**Results for tungsten-doped crystals, substitution energy and change in volume per atom**

All 11 tungsten-doped crystals in the table were run through the unnamed plane-wave code with r2SCAN+rVV10 to obtain their substitution energy and change in volume per atom.

| crystal | crystal structure | defect | substitution energy (eV) | change in volume (%) |
|---|---|---|---|---|
| MoS2 | P6_3/mmc | W-doped, +0.75% biaxial strain in the (0001) plane, cell of 24 atoms | 0.206 | 0.06 |
| TaMoS4 | P-6m2 | W-doped, +1% biaxial strain in the (0001) plane, cell of 24 atoms | 0.207 | 0.03 |
| Ti2MoSi2 | P4/mbm | W-doped, cell of 30 atoms | 0.260 | −0.10 |
| MoN | WC type | W-doped, cell of 36 atoms | 0.378 | 0.09 |
| Nb3Ge | Pm-3n | W-doped, cell of 32 atoms | 0.434 | −0.50 |
| V3Co | Pm-3n | W-doped, cell of 32 atoms | 0.518 | 0.83 |
| Sb2S3 | Pnma | W-doped, cell of 40 atoms | 1.115 | −0.86 |
| VRu | CsCl type | W-doped, cell of 32 atoms | 1.179 | 1.01 |
| Ta2GaC | P6_3/mmc | W-doped, cell of 32 atoms | 1.309 | −0.40 |
| CoSi | P2_13 | W-doped, cell of 32 atoms | 2.478 | 3.20 |
| Ge2Sb2Te5 | P-3m1 | W-doped, cell of 36 atoms | 2.553 | −1.68 |

The highest substitution energy in the table belongs to W-doped Ge2Sb2Te5 (2.553 eV), the lowest substitution energy to W-doped MoS2 (0.206 eV). For this set, substitution energy shows no obvious dependence on change in volume per atom. Mean substitution energy: 0.263 eV for the 4 crystals that contain molybdenum, 1.369 eV for all others. All defects are taken as neutral. Energies refer to atoms exchanged with the pure elements.